### Calculated mean nearest-neighbour distance and Poisson's ratio of crystals that contain barium

All values in the table were calculated with r2SCAN+rVV10 in VASP and give the mean nearest-neighbour distance and Poisson's ratio of 8 crystals that contain barium.

```
crystal                    mean nearest-neighbour distance (Å)  Poisson's ratio
BaPbBi2 (P4/mmm)                                          3.59            0.315
Ba2ZrPbO6 (I4/m)                                          2.24            0.290
Ba2NiMoO6 (Fm-3m)                                         2.12            0.275
Ba2ScGaO4F2 (I4/mmm)                                      2.17            0.254
BaGaO2F (P4/mmm)                                          2.15            0.248
BaZrO3 (cubic perovskite)                                 2.28            0.246
BaScO2F (P4/mmm)                                          2.25            0.244
BaSrTi2O6 (Fm-3m)                                         2.14            0.232
```

Of all entries, BaPbBi2 has the largest mean nearest-neighbour distance and Ba2NiMoO6 the smallest mean nearest-neighbour distance, with 3.59 Å and 2.12 Å. In this set, the mean nearest-neighbour distance does not follow the Poisson's ratio in any clear way.